What follows is a table of 12 films with (100) faces that contain oxygen together with their band gap, electron affinity, surface energy and ionisation energy, each value calculated with PBEsol in Quantum ESPRESSO 7.5.

| crystal | crystal structure | film | band gap (eV) | electron affinity (eV) | surface energy (J/m²) | ionisation energy (eV) |
|---|---|---|---|---|---|---|
| Zn2GeSn2O8(100) | C2/m | 10.4 Å | 1.95 | 5.3 | 0.275 | 7.3 |
| HfCdAs2O8(100) | I-4m2 | 10.3 Å | 2.58 | 4.9 | 0.495 | 7.5 |
| Ta2O5(100) | Pmmn | 7.7 Å | 2.62 | 3.9 | 0.714 | 6.5 |
| SnO2(100) | I4/m | 10.7 Å | 0.82 | 6.4 | 0.850 | 7.3 |
| LiNiO2(100) | C2/m | 4.7 Å | 0.21 | 6.5 | 0.872 | 6.7 |
| GeO2(100) | P4_2/mnm | 4.4 Å | 2.57 | 6.0 | 1.019 | 8.6 |
| TiGeO4(100) | Pmn2_1 | 5.8 Å | 2.95 | 5.0 | 1.269 | 8.0 |
| NbAlO4(100) | C2/m | 11.6 Å | 3.36 | 4.4 | 1.445 | 7.7 |
| HfO2(100) | P4_2/nmc | 12.4 Å | 3.65 | 1.8 | 1.487 | 5.4 |
| YAlO3(100) | Pnma | 5.3 Å | 3.29 | 2.5 | 1.523 | 5.8 |
| SiO2(100) | P4_32_12 | 10.1 Å | 2.34 | 4.6 | 2.046 | 6.9 |
| Al3Cu2AgO6(100) | C2/m | 6.5 Å | 0.27 | 5.3 | 2.872 | 5.6 |

For most pairs of crystals in the table, the one whose band gap is larger has the smaller electron affinity. One exception is TiGeO4(100) compared with SiO2(100). Although the band gap of TiGeO4(100) is larger, at 2.95 eV against 2.34 eV, its electron affinity of 5.0 eV is larger than the 4.6 eV of SiO2(100). Of the crystals in the table, HfO2(100) has the largest band gap, at 3.65 eV, and LiNiO2(100) the smallest band gap, at 0.21 eV. With band gap values of 2.62 eV and 2.57 eV, Ta2O5(100) and GeO2(100) are close in this respect, but their electron affinity values of 3.9 eV and 6.0 eV set them clearly apart.